We computed the maximum atomic spin moments of 7 crystals of space group P4mm at the PBEsol level in PySCF 2.15.1, and the table gathers the values. The mean atomic mass listed alongside is simply derived from each formula.

\begin{tabular}{lrr}
\hline
crystal & max. spin moment of an atom (μB) & mean atomic mass (u) \\
\hline
EuIn2Ge2 & 7.025 & 105.37 \\
EuIn2SiGe & 7.014 & 96.46 \\
EuIn2Si2 & 7.011 & 87.55 \\
CrIrBi2O6 & 2.823 & 75.82 \\
CrCoBi2O6 & 2.707 & 62.49 \\
Mn2Cu2AsP & 3.212 & 57.14 \\
SmB5C & 5.958 & 30.92 \\
\hline
\end{tabular}

Looking at the maximum atomic spin moment, the largest value belongs to EuIn2Ge2 (7.025 μB) and the smallest to CrCoBi2O6 (2.707 μB). Broadly, where the maximum atomic spin moment is larger, the mean atomic mass is higher too.

One departure concerns SmB5C and CrIrBi2O6. With 5.958 μB, SmB5C has a larger maximum atomic spin moment than CrIrBi2O6 with 2.823 μB, but its mean atomic mass is lower: 30.92 u compared with 75.82 u. Averaged over the 3 crystals that contain indium, the maximum atomic spin moment is 7.017 μB. For the remaining crystals it is 3.675 μB.